We list 8 crystals of four elements in the table below. Each row shows the minimum direct gap and effective electron mass of one crystal. These values were computed with HLE17 in VASP 6.6.1. Before these calculations, the structures were relaxed with another method. That method was HSE06.

```
crystal	structure	minimum direct gap (eV)	electron mass (mₑ)
Al2Cu2SeS3	C2	2.6	0.264
Al2Au2SeS3	C2	2.3	0.310
Mg2ZnCdTe4	Cm	2.1	0.194
SrAgBiSe3	P2_1/m	1.4	0.324
AlGaCu2Se4	I-4	1.3	0.171
AlCdSbSe	R3m	1.2	0.128
AlGaAu2Se4	I-4	0.5	0.082
GaCdSbSe	R3m	0.4	0.039
```

- SrAgBiSe3 has the largest effective electron mass in the table, at 0.324 mₑ. GaCdSbSe has the smallest, at 0.039 mₑ.
- Where the effective electron mass is larger, the minimum direct gap is usually larger too.
- SrAgBiSe3 and Al2Cu2SeS3 form an exception. SrAgBiSe3 has the larger effective electron mass of the two, with 0.324 mₑ against 0.264 mₑ. Its minimum direct gap, however, is smaller, with 1.4 eV against 2.6 eV.
- The mean effective electron mass is 0.097 mₑ for the 3 crystals that contain gallium. It is 0.244 mₑ for all other crystals.